Below are the maximum atomic spin moment and minimum direct gap of 7 crystals of space group R-3c. None of these numbers comes from experiment. They were all calculated in VASP at the PBEsol level.

| crystal | max. spin moment of an atom (μB) | minimum direct gap (eV) |
|---|---|---|
| LaCrS3 | 2.63 | 0.399 |
| MnCO3 | 4.45 | 2.108 |
| LaCrO3 | 2.53 | 1.355 |
| FeBO3 | 3.85 | 0.621 |
| FeF3 | 4.00 | 1.554 |
| MoF3 | 2.37 | 1.580 |
| Cr2O3 | 2.52 | 1.446 |

Now compare minimum direct gap and maximum atomic spin moment. In this table there is no clear relation between them. Look at one pair: FeF3 and MoF3. The minimum direct gap hardly differs (1.554 eV, 1.580 eV). The maximum atomic spin moment differs a good deal (4.00 μB, 2.37 μB). For MnCO3 the minimum direct gap is 2.108 eV. No crystal in the table goes above that. For LaCrS3 it is 0.399 eV, and none goes below.